A table of surface energy and band gap for films that contain zinc

Using PBEsol in VASP 6.6.1, we calculated the surface energy and band gap of 10 films that contain zinc, and the results are listed below.

```
crystal            crystal structure    film  surface energy (J/m²)  band gap (eV)
Zn2NiCu(110)                    Pmmm  10.4 Å                  1.465          0.000
Mg2ZnSi2(001)                   P2/c  13.3 Å                  0.829          0.000
ZnNi2Cu(110)                 Heusler   8.0 Å                  1.934          0.000
Zn3CdS4(010)                    Amm2   4.7 Å                  1.465          0.000
LiZn3(0001)                 P6_3/mmc   4.3 Å                  0.888          0.000
ZnCoRuGe(110)                  F-43m   8.2 Å                  1.832          0.000
ZnTe(11-20)                   P6_422   7.8 Å                  0.580          0.582
ZnCdO2(11-20)                   P3m1   5.1 Å                  0.822          1.132
Zn3Cd2SeS4(11-20)                R3m   4.0 Å                  0.345          2.338
ZnS(11-20)                    P6_3mc   3.8 Å                  0.412          3.043
```

For surface energy, the extremes are ZnNi2Cu(110) (1.934 J/m²), with the highest value, and Zn3Cd2SeS4(11-20) (0.345 J/m²), with the lowest value. There is a general tendency for the surface energy to be lower in crystals whose band gap is larger. Exceptions exist. Take ZnCdO2(11-20): its band gap, 1.132 eV, is larger than that of ZnTe(11-20), 0.582 eV. Yet its surface energy, 0.822 J/m², is higher than that of ZnTe(11-20), 0.580 J/m².